The minimum direct gap, maximum zone-centre phonon frequency without LO shift and volume per atom of 11 crystals of space group P6_3/mmc were obtained from vdW-DF-cx calculations run in SIESTA, and the results are tabulated here.

| crystal | minimum direct gap (eV) | max. phonon at Γ, no LO shift (cm⁻¹) | volume per atom (Å³) |
|---|---|---|---|
| K3Sb | 0.5 | 139.17 | 42.279 |
| Na3Sb | 0.4 | 205.96 | 29.932 |
| InTe | 0.3 | 209.19 | 35.604 |
| MoTe2 | 1.0 | 291.80 | 25.497 |
| InS | 0.7 | 294.00 | 26.366 |
| WSe2 | 1.6 | 298.95 | 20.521 |
| GaSe | 0.8 | 303.67 | 24.867 |
| NaNbSe2 | 1.3 | 312.55 | 20.461 |
| MoS2 | 1.7 | 466.79 | 17.570 |
| InCuO2 | 0.6 | 694.05 | 14.030 |
| BN | 3.2 | 1392.80 | 8.651 |

The volume per atom ranged from 8.651 Å³ for BN to 42.279 Å³ for K3Sb. Where the maximum zone-centre phonon frequency without LO shift was higher, the volume per atom was usually smaller. The tendency did not hold for InTe and Na3Sb. InTe had a maximum zone-centre phonon frequency without LO shift of 209.19 cm⁻¹ and a volume per atom of 35.604 Å³, while Na3Sb had 205.96 cm⁻¹ and 29.932 Å³, so the higher maximum zone-centre phonon frequency without LO shift came with the larger volume per atom.